For 7 films with (11-20) faces that contain sulfur, we calculate the band gap, electron affinity and ionisation energy with PBE, running the calculations in CP2K 2026.2, and collect the results in the table below. Before these calculations, r2SCAN relaxes the crystal structures.

```json
[
  {"crystal": "CsLiS(11-20)", "crystal structure": "P6_3/mmc", "film": "8.5 Å", "band gap (eV)": 2.071, "electron affinity (eV)": 1.493, "ionisation energy (eV)": 3.6},
  {"crystal": "BaNa2S2(11-20)", "crystal structure": "P-3m1", "film": "11.4 Å", "band gap (eV)": 2.260, "electron affinity (eV)": 2.042, "ionisation energy (eV)": 4.3},
  {"crystal": "KYS2(11-20)", "crystal structure": "R-3m", "film": "6.1 Å", "band gap (eV)": 1.776, "electron affinity (eV)": 2.495, "ionisation energy (eV)": 4.3},
  {"crystal": "CdPbSeS(11-20)", "crystal structure": "P3m1", "film": "6.1 Å", "band gap (eV)": 1.135, "electron affinity (eV)": 3.723, "ionisation energy (eV)": 4.9},
  {"crystal": "Cd2HgTeS2(11-20)", "crystal structure": "P3m1", "film": "8.6 Å", "band gap (eV)": 1.266, "electron affinity (eV)": 4.118, "ionisation energy (eV)": 5.4},
  {"crystal": "Hg5Te2S3(11-20)", "crystal structure": "R3m", "film": "8.8 Å", "band gap (eV)": 1.044, "electron affinity (eV)": 4.130, "ionisation energy (eV)": 5.2},
  {"crystal": "MgCdS2(11-20)", "crystal structure": "R-3m", "film": "3.8 Å", "band gap (eV)": 1.578, "electron affinity (eV)": 4.154, "ionisation energy (eV)": 5.7}
]
```

Crystals with a larger electron affinity mostly have a smaller band gap. The trend does not hold for MgCdS2(11-20) and CdPbSeS(11-20). The electron affinity of MgCdS2(11-20) (4.154 eV) exceeds that of CdPbSeS(11-20) (3.723 eV), while the band gap of MgCdS2(11-20) (1.578 eV) is larger than the 1.135 eV of CdPbSeS(11-20). The largest band gap belongs to BaNa2S2(11-20) (2.260 eV) and the smallest to Hg5Te2S3(11-20) (1.044 eV). The 3 crystals that contain cadmium have a mean band gap of 1.326 eV, while the others average 1.788 eV. With an electron affinity of 4.130 eV against 4.154 eV, Hg5Te2S3(11-20) and MgCdS2(11-20) look alike, yet their band gaps differ clearly: 1.044 eV for Hg5Te2S3(11-20), 1.578 eV for MgCdS2(11-20).